### Survey of crystals that contain tellurium: maximum atomic spin moments

Calculations with PW91 in GPAW give the maximum atomic spin moments of the 8 crystals that contain tellurium listed below. The geometries are those obtained by relaxing each crystal with PBEsol. Unlike the other columns, the mean atomic mass comes from the chemical formula, not from the calculations.

```
crystal     structure  mean atomic mass (u)  max. spin moment of an atom (μB)
LiVTe2           R-3m                 78.27                              1.97
CrCoTeSe         P3m1                 79.38                              3.05
CrCuTeSe         P3m1                 80.53                              2.84
Mn2HgTe2Se       P3m1                107.44                              4.27
CrFeTeSe         P3m1                 78.60                              2.87
MnCdTe2            Cm                105.64                              4.09
V2TeSe           C2/m                 77.11                              2.02
MnTe        NiAs type                 91.27                              3.74
```

The maximum atomic spin moment and the mean atomic mass tend to rise together: a larger maximum atomic spin moment usually comes with a higher mean atomic mass. CrCoTeSe and CrCuTeSe go against the tendency. With 3.05 μB against 2.84 μB, the maximum atomic spin moment of CrCoTeSe is larger, while its mean atomic mass, 79.38 u, is lower than that of CrCuTeSe, 80.53 u.